For 8 crystals of space group P-4m2, the densities of states near the Fermi level were calculated with PBEsol, using Quantum ESPRESSO 7.5, and the results are collected in the following table. Structural relaxation was carried out beforehand, with PBE. The mean atomic mass is not a result of the calculations. It follows directly from the chemical formula.

```
crystal,DOS within 0.2 eV of the Fermi level (states/eV per atom),mean atomic mass (u)
Sc3Ta3Cd2,0.77,113
Zr3Ti3In2C2,0.66,67
HfNbO4,0.65,56
AlInAs2N4,0.30,43
ZrNbO4,0.64,41
NbVO4,0.32,35
TiNbO4,0.67,34
Cr2HF,1.25,31
```

The density of states near the Fermi level is highest for Cr2HF, at 1.25 states/eV per atom, and lowest for AlInAs2N4, at 0.30 states/eV per atom. No clear connection between the mean atomic mass and the density of states near the Fermi level can be seen among these crystals. Along TiNbO4 0.67 states/eV per atom, ZrNbO4 0.64 states/eV per atom, HfNbO4 0.65 states/eV per atom, where one element descends its group, the density of states near the Fermi level does not move steadily up or down.